A table of crystals that contain zirconium with mean nearest-neighbour distance and density

So we have 19 crystals that contain zirconium. For each, the table shows the mean nearest-neighbour distance and density, calculated with PBE. The code was the unnamed code.

| crystal | structure | mean nearest-neighbour distance (Å) | density (g/cm³) |
|---|---|---|---|
| YZr2Hf | P3m1 | 3.19 | 7.49 |
| Zr2Al | I4/mcm | 2.85 | 5.51 |
| ZrTi3Al3Ga | Pm | 2.82 | 4.73 |
| ZrZn4Sb2As2 | P4/mmm | 2.70 | 6.00 |
| ZrTiGe | Cmcm | 2.69 | 6.33 |
| Zr2HfTiSe8 | P-4m2 | 2.66 | 6.12 |
| ZrNiSn | half-Heusler | 2.66 | 7.67 |
| ZrHfMo2Si4 | Pmm2 | 2.58 | 7.21 |
| ZrHfTi2Si3Ge | Pm | 2.57 | 6.54 |
| ZrCoAs | P-42m | 2.55 | 7.19 |
| ZrRu6Si3Ge3 | P-6m2 | 2.49 | 8.40 |
| ZrCo6Ge6 | P6/mmm | 2.46 | 8.46 |
| ZrNbC2 | P-6m2 | 2.31 | 6.88 |
| Zr4CN3 | Cmmm | 2.30 | 7.03 |
| ZrGeO3 | cubic perovskite | 2.24 | 4.99 |
| Sr4Zr3SnO12 | P4/m | 2.20 | 5.52 |
| ZrHf2GeO8 | R3m | 2.14 | 8.40 |
| Zr2Si3Sn2C3 | R3m | 2.14 | 5.14 |
| ZrHfO4 | P2/c | 2.08 | 6.39 |

The density runs from 4.73 g/cm³ for ZrTi3Al3Ga up to 8.46 g/cm³ for ZrCo6Ge6. Compare the mean nearest-neighbour distance with the density. There's no clear pattern in this table. ZrZn4Sb2As2 and ZrNiSn have nearly equal mean nearest-neighbour distances, 2.70 Å and 2.66 Å. Their densities differ clearly, 6.00 g/cm³ and 7.67 g/cm³.